Below are lattice parameter b, Poisson's ratio, lattice parameter a and longitudinal speed of sound for 6 crystals of space group Cmmm. These are calculated values, obtained with LDA in the unnamed plane-wave code.

| crystal | b (Å) | Poisson's ratio | a (Å) | longitudinal speed of sound (km/s) |
|---|---|---|---|---|
| ZrSi3O8 | 6.2436 | 0.259 | 5.966 | 10.16 |
| ZrGe3O8 | 6.4276 | 0.283 | 6.283 | 8.12 |
| ZrHf3O8 | 6.7851 | 0.306 | 6.778 | 6.60 |
| HfWO4 | 6.8921 | 0.374 | 6.732 | 5.97 |
| WSiGe | 7.9500 | 0.178 | 4.579 | 6.36 |
| Al2CoCu | 8.3889 | 0.273 | 4.916 | 6.81 |

A higher Poisson's ratio tends to go with a larger lattice parameter a. This is a tendency, not a strict rule. Compare HfWO4 with ZrHf3O8. The Poisson's ratio is 0.374 for HfWO4 and 0.306 for ZrHf3O8. The lattice parameter a is 6.732 Å for HfWO4 and 6.778 Å for ZrHf3O8, so HfWO4 has the smaller lattice parameter a despite its higher Poisson's ratio. HfWO4 has the highest Poisson's ratio in the table, at 0.374. WSiGe has the lowest, at 0.178.